### Maximum shift of a host atom and defect formation energy for a set of lithium interstitials

For 9 lithium interstitials, the table gives the maximum shift of a host atom and defect formation energy. The calculations used PET-OMat-S as implemented in UPET 0.3.1.

| crystal | crystal structure | defect | max. shift of a host atom (Å) | defect formation energy (eV) |
|---|---|---|---|---|
| BaS | rock salt | Li interstitial, cell of 33 atoms | 0.26 | 0.3 |
| BP | zinc blende | Li interstitial, cell of 55 atoms | 0.05 | 1.0 |
| GeO2 | P4_2/mnm | Li interstitial, cell of 25 atoms | 0.11 | -0.3 |
| GaAl3N4 | Cm | Li interstitial, cell of 33 atoms | 0.13 | 1.7 |
| CaCdO2 | P-4m2 | Li interstitial, cell of 33 atoms | 0.23 | -1.5 |
| Al3Ga5As8 | Cm | Li interstitial, cell of 33 atoms | 0.10 | -0.2 |
| Si3Sn | P-4m2 | Li interstitial, cell of 33 atoms | 0.05 | -0.1 |
| YAl2N3 | Cmc2_1 | Li interstitial, cell of 37 atoms | 0.21 | 1.1 |
| Si2GeSn3N8 | Pm | Li interstitial, cell of 29 atoms | 0.18 | -1.4 |

The highest defect formation energy in the table is that of the Li interstitial in GaAl3N4, 1.7 eV. The lowest is that of the Li interstitial in CaCdO2, -1.5 eV. Across the table, the defect formation energy does not predict the maximum shift of a host atom in any clear way. Crystals that contain aluminium (3 of them) have a mean defect formation energy of 0.9 eV, compared with -0.3 eV for the others. The defects carry no charge. Their energies refer to atoms exchanged with the pure elements.